In this experiment 9 films with (100) faces were calculated with PBEsol in GPAW 26.7.0, and their mean nearest-neighbour distance and work function are set out below.

| crystal | crystal structure | film | mean nearest-neighbour distance (Å) | work function (eV) |
|---|---|---|---|---|
| LaSbTe(100) | P4/nmm | 6.5 Å | 3.109 | 4.27 |
| Tl2SnPbTe4(100) | C2/m | 7.4 Å | 3.039 | 4.37 |
| BiAs(100) | C2/m | 3.6 Å | 2.728 | 4.67 |
| Zr3Ga2(100) | P4/mbm | 7.3 Å | 2.715 | 3.78 |
| Ti2Ga3Ge3(100) | – | 8 Å, Ge at the surface | 2.654 | 4.30 |
| Ta5Ga9Pd6(100) | – | 10 Å, Pd at the surface | 2.631 | 4.73 |
| Ta2AsP(100) | Imm2 | 10.1 Å | 2.490 | 4.74 |
| NbNi3(100) | Pmmn | 6.3 Å | 2.481 | 4.81 |
| CoPdSiGe(100) | P2_1 | 4.7 Å | 2.328 | 4.76 |

The work function ranges from 3.78 eV for Zr3Ga2(100) to 4.81 eV for NbNi3(100). The work function and the mean nearest-neighbour distance broadly run against each other: crystals whose work function is larger mostly have a smaller mean nearest-neighbour distance. An exception is Tl2SnPbTe4(100): its work function is larger than that of Zr3Ga2(100) (4.37 eV against 3.78 eV), yet its mean nearest-neighbour distance is larger (3.039 Å against 2.715 Å).